Calculated mean nearest-neighbour distance and density of crystals that contain phosphorus

This entry covers 7 crystals that contain phosphorus. Their mean nearest-neighbour distance and density were calculated with PBE, using GPAW 26.7.0. The mean atomic mass is not a calculated result. It follows from the formula.

```
crystal        structure  mean atomic mass (u)  mean nearest-neighbour distance (Å)  density (g/cm³)
CoW4P             P4/mcc                   138                                2.499             16.1
Sr4Sn2BiSbP4        I4mm                    87                                2.694              4.9
TaNbP2              Pmm2                    84                                2.543              8.7
ZnGeAsP       I2_12_12_1                    61                                2.406              4.6
K4ZnAsP              R3m                    47                                2.888              2.2
BeGeP2               R3m                    36                                2.221              3.3
Mg2PCl               R3m                    29                                2.474              1.8
```

The highest density here is 16.1 g/cm³, for CoW4P. The lowest is 1.8 g/cm³, for Mg2PCl. The density and the mean atomic mass tend to rise together. Some crystals do not follow this. TaNbP2 has a higher density than Sr4Sn2BiSbP4, at 8.7 g/cm³ against 4.9 g/cm³. Yet its mean atomic mass is lower, at 84 u against 87 u. More room per atom explains why Sr4Sn2BiSbP4 is less dense than TaNbP2. The volume per atom is 29.56 Å³ for Sr4Sn2BiSbP4 and 15.98 Å³ for TaNbP2. This difference outweighs the heavier atoms of Sr4Sn2BiSbP4. Density depends on nothing but these two quantities.